The density and mean nearest-neighbour distance of crystals that contain hafnium from calculation

Gathered in the table are 15 crystals that contain hafnium, together with their density and mean nearest-neighbour distance as calculated with UPET 0.3.1 using PET-OMAD-S. Mean atomic masses are included for reference and follow from the formulas rather than from any calculation.

| crystal | structure | mean atomic mass (u) | density (g/cm³) | mean nearest-neighbour distance (Å) |
|---|---|---|---|---|
| Cs2HfI6 | Fm-3m | 134 | 5.27 | 3.101 |
| Hf2TiNbSi4 | Pmmm | 76 | 7.89 | 2.609 |
| HfSnS4 | Pmma | 71 | 4.78 | 2.483 |
| ZrHf2C3 | P-3m1 | 81 | 10.80 | 2.310 |
| Zr2Hf2CN3 | C2/m | 74 | 10.44 | 2.260 |
| HfNbC | R3m | 94 | 10.50 | 2.202 |
| HfTiB2 | Pmn2_1 | 62 | 8.88 | 2.119 |
| Hf2GeO6 | Immm | 58 | 9.59 | 2.103 |
| Hf3NbO8 | Pmm2 | 63 | 9.80 | 2.053 |
| ZrHfO4 | C2/m | 56 | 6.61 | 2.051 |
| ZrHf2NbO8 | P-4m2 | 56 | 8.59 | 2.049 |
| HfSnO4 | P4/nbm | 60 | 9.04 | 2.030 |
| HfO2 | C2/m | 70 | 8.16 | 1.984 |
| HfSnO4 | Cc | 60 | 3.46 | 1.921 |
| Hf2SiSnO8 | I-4m2 | 53 | 7.38 | 1.838 |

The data suggest that the mean nearest-neighbour distance is generally larger in crystals whose mean atomic mass is higher. A counterexample is provided by HfO2, whose mean atomic mass is higher than that of Hf2GeO6 (70 u against 58 u) while its mean nearest-neighbour distance is smaller (1.984 Å against 2.103 Å). A further exception is found in HfNbC and HfSnS4: HfNbC has the higher mean atomic mass (94 u against 71 u), yet its mean nearest-neighbour distance of 2.202 Å is smaller than the 2.483 Å of HfSnS4. The mean nearest-neighbour distance spans the range from 1.838 Å for Hf2SiSnO8 to 3.101 Å for Cs2HfI6.